### Calculated density, lattice parameter a and minimum direct gap for crystals of space group P-31m

Here we collect 8 crystals of space group P-31m. For each, the density, lattice parameter a and minimum direct gap were calculated with PBE, using VASP.

| crystal | density (g/cm³) | a (Å) | minimum direct gap (eV) |
|---|---|---|---|
| Li2HfF6 | 4.974 | 5.03 | 7.6 |
| Li2ZrF6 | 3.514 | 5.04 | 6.8 |
| CaAs2O6 | 4.393 | 4.92 | 3.6 |
| CaSb2O6 | 5.035 | 5.32 | 3.0 |
| PbAs2O6 | 6.309 | 4.98 | 2.5 |
| CdAs2O6 | 5.673 | 4.93 | 2.2 |
| ScInCu2O4 | 5.305 | 5.73 | 1.2 |
| HgAs2O6 | 6.814 | 4.96 | 1.2 |

Li2HfF6 and CaSb2O6 have nearly the same density (4.974 g/cm³ and 5.035 g/cm³), yet their values of minimum direct gap differ clearly: 7.6 eV against 3.0 eV. Crystals with a higher density mostly have a smaller minimum direct gap, although this is a tendency rather than a strict rule. Not every pair follows this. Although PbAs2O6 has a higher density than ScInCu2O4 (6.309 g/cm³ against 5.305 g/cm³), its minimum direct gap is larger (2.5 eV against 1.2 eV). If we separate out the 4 crystals that contain arsenic, their minimum direct gap averages 2.4 eV. For the rest, the average is 4.6 eV.